**Energy above the bulk and layer spacing computed for sheets that contain selenium**

Calculations with SevenNet-l3i5+D3(BJ) in SevenNet 0.13.0 gave the energy above the bulk and layer spacing of the 15 sheets that contain selenium listed here.

```
crystal         form  energy above the bulk (J/m²)  layer spacing (Å)
InSe        3 layers                           0.5              4.510
Sn2SeS3     2 layers                           0.3              5.857
SnSe2       2 layers                           0.3              6.084
HfSn3Se8    2 layers                           0.4              6.096
ZrSe2       4 layers                           0.5              6.119
HfSe2       4 layers                           0.4              6.145
As2Se3      3 layers                           0.4              6.610
ZnSnSe2     3 layers                           0.4              7.724
In2TeSe     3 layers                           0.3              8.721
ZrHfSeS5    2 layers                           0.3              9.041
Bi2SeS2     2 layers                           0.3              9.234
Sb4Te3Se3   3 layers                           0.4              9.730
BiSbTe2Se   3 layers                           0.4              9.926
Bi2Te2Se    2 layers                           0.4              9.987
In6Te3Se2S  2 layers                           0.4             14.478
```

The energy above the bulk and the layer spacing showed no evident connection among these crystals.